# Minimum direct gap and ionisation energy, computed for films that contain germanium

Here are 10 films that contain germanium, and for each one we've got the minimum direct gap and ionisation energy, computed with WC using SIESTA. The geometries come from an earlier relaxation with PBE.

| crystal | crystal structure | film | minimum direct gap (eV) | ionisation energy (eV) |
|---|---|---|---|---|
| Ge2SnTe2S(010) | Cm | 4.2 Å | 1.155 | 4.833 |
| SiGe3Sn2(11-20) | P3m1 | 6.4 Å, H-capped | 1.429 | 4.647 |
| SiGeSn2(110) | Imm2 | 4.1 Å, H-capped | 2.396 | 5.632 |
| SiGe(110) | zinc blende | 15.9 Å, H-capped | 0.900 | 4.409 |
| CaMgGe(110) | half-Heusler | 14.4 Å | 0.835 | 3.213 |
| Ge3N4(0001) | P6_3/m | 4.7 Å | 0.297 | 6.057 |
| Si5Ge(11-20) | P3m1 | 5.9 Å, H-capped | 1.441 | 4.772 |
| SiGeO4(010) | Pc | 7.1 Å | 3.088 | 7.863 |
| Ge2N2O(010) | Cmc2_1 | 8.8 Å | 1.520 | 6.551 |
| ZrGeO4(010) | P2_1/m | 7.4 Å | 3.258 | 7.018 |

- In most cases, a crystal with a larger minimum direct gap also has a higher ionisation energy.
- SiGe3Sn2(11-20) and Ge3N4(0001) don't follow the trend. The minimum direct gap of SiGe3Sn2(11-20) is 1.429 eV, that of Ge3N4(0001) 0.297 eV, yet SiGe3Sn2(11-20) has the lower ionisation energy: 4.647 eV against 6.057 eV.
- The highest ionisation energy in the table belongs to SiGeO4(010), at 7.863 eV, and the lowest to CaMgGe(110), at 3.213 eV.
- Averaged over the 3 crystals that contain oxygen, ionisation energy comes to 7.144 eV. For all the others it's 4.795 eV.